Calculated distance to the site's neighbours and change in volume per atom of point defects in crystals that contain silicon

We calculated distance to the site's neighbours and change in volume per atom for 15 point defects in crystals that contain silicon with LDA. CP2K was used for all runs. The results are listed below.

```
crystal   crystal structure                                                              defect  mean distance to neighbours (Å)  change in volume (%)
MgSiO3                 Imm2                                                            16.7% Al                           1.8665                  1.59
Si3Ge                 P-6m2                                                             16.7% P                           2.3295                 -0.58
SiGeSn                P-3m1                                                               25% P                           2.3966                 -0.52
Si                     R-3m                      6.25% P, −2% biaxial strain in the (111) plane                           2.3316                 -0.43
SiGe5Sn2                R3m                                                            12.5% Bi                           2.6855                  1.23
SiGe               wurtzite                                           B-doped, cell of 36 atoms                           2.1044                 -2.37
SiTe2             CdI2 type                                          Cd-doped, cell of 27 atoms                           2.8589                  1.07
Co2NiSi6              P-3m1                                                            4.17% In                           2.4432                  2.27
Si3GeO8                P2/m                                                             16.7% B                           1.8892                  0.53
Si3Ge2Sn               P3m1  As-doped, +1% biaxial strain in the (0001) plane, cell of 24 atoms                           2.4775                 -0.63
NiSi2              fluorite                                          Co-doped, cell of 24 atoms                           2.2785                 -1.06
Ti4Si7Ge                 C2                                                            14.3% Al                           2.8272                  1.84
Si7Sn3                  R3m                                                            4.76% As                           2.4931                  0.35
Si3Sn                  P3m1                                          Sb-doped, cell of 36 atoms                           2.5505                 -0.06
SiC2N4                Pn-3m                                          Ga-doped, cell of 56 atoms                           1.8434                  2.03
```

No clear link between the change in volume per atom and the distance to the site's neighbours is seen here. Cd-doped SiTe2 and Ga-doped SiC2N4 mark the two ends of the distance to the site's neighbours range. The value is 2.8589 Å for Cd-doped SiTe2 and 1.8434 Å for Ga-doped SiC2N4.